Band gaps of crystals that contain chlorine

For 10 crystals that contain chlorine, the band gaps given below were obtained from WC calculations performed in PySCF. Geometries were taken from a prior relaxation with PBE. The column for mean atomic mass is derived from the formula and does not depend on the calculations.

| crystal | mean atomic mass (u) | band gap (eV) |
|---|---|---|
| LiCl (NiAs type) | 21.2 | 5.992 |
| NaBiCl2F2 (P4mm) | 56.8 | 2.584 |
| CsKSnCl6 (F-43m) | 55.9 | 2.460 |
| Cs2GeCl6 (Fm-3m) | 61.2 | 2.148 |
| CsGeCl3 (R3m) | 62.4 | 1.989 |
| RbPbCl3 (cubic perovskite) | 79.8 | 1.987 |
| CsPbCl3 (cubic perovskite) | 89.3 | 1.973 |
| Cs2PbCl6 (Fm-3m) | 76.2 | 1.444 |
| RbSnCl3 (cubic perovskite) | 62.1 | 0.788 |
| Cs2Cd2I3Cl3 (P-4m2) | 97.8 | 0.164 |

A larger band gap generally goes with a lower mean atomic mass in this set. RbPbCl3 and RbSnCl3 run counter to this trend. The band gap is 1.987 eV for RbPbCl3 and 0.788 eV for RbSnCl3, whereas the mean atomic mass is 79.8 u and 62.1 u, so that the mean atomic mass of RbPbCl3 is higher despite its larger band gap. With 5.992 eV, LiCl shows the largest band gap of the crystals listed, whereas Cs2Cd2I3Cl3 shows the smallest band gap, 0.164 eV. Band gaps calculated with WC are usually smaller than measured ones. Calculations of this kind do not establish whether all of these crystals can be made, and some of them exist only on paper.